**Table of maximum zone-centre phonon frequency without LO shift, volume per atom and minimum optical phonon frequency for crystals of space group R3m**

What follows is a table of maximum zone-centre phonon frequency without LO shift, volume per atom and minimum optical phonon frequency for 9 crystals of space group R3m, computed with rVV10 in the unnamed code.

| crystal | max. phonon at Γ, no LO shift (cm⁻¹) | volume per atom (Å³) | min. optical phonon at Γ (cm⁻¹) |
|---|---|---|---|
| In2TeSe | 196.8 | 33.73 | 34.4 |
| InSe | 210.8 | 30.65 | 37.5 |
| Sc2GeTe4 | 233.7 | 30.25 | 27.5 |
| ZnSnTeSe | 197.9 | 29.65 | 30.7 |
| GaInSe2 | 248.7 | 28.02 | 45.1 |
| MoTeS | 390.0 | 21.96 | 152.7 |
| WO2 | 694.0 | 11.70 | 464.5 |
| MoO2 | 690.2 | 11.54 | 447.5 |
| CrO2 | 758.6 | 9.77 | 445.0 |

The maximum zone-centre phonon frequency without LO shift and the minimum optical phonon frequency mostly move together in this table, with a higher maximum zone-centre phonon frequency without LO shift usually meaning a higher minimum optical phonon frequency. An example that does not fit is Sc2GeTe4, whose maximum zone-centre phonon frequency without LO shift of 233.7 cm⁻¹ is higher than the 196.8 cm⁻¹ of In2TeSe, while its minimum optical phonon frequency, at 27.5 cm⁻¹, is lower than the 34.4 cm⁻¹ of In2TeSe. Averaged over the 3 crystals that contain oxygen, the minimum optical phonon frequency is 452.3 cm⁻¹. For the remaining crystals the mean is 54.6 cm⁻¹.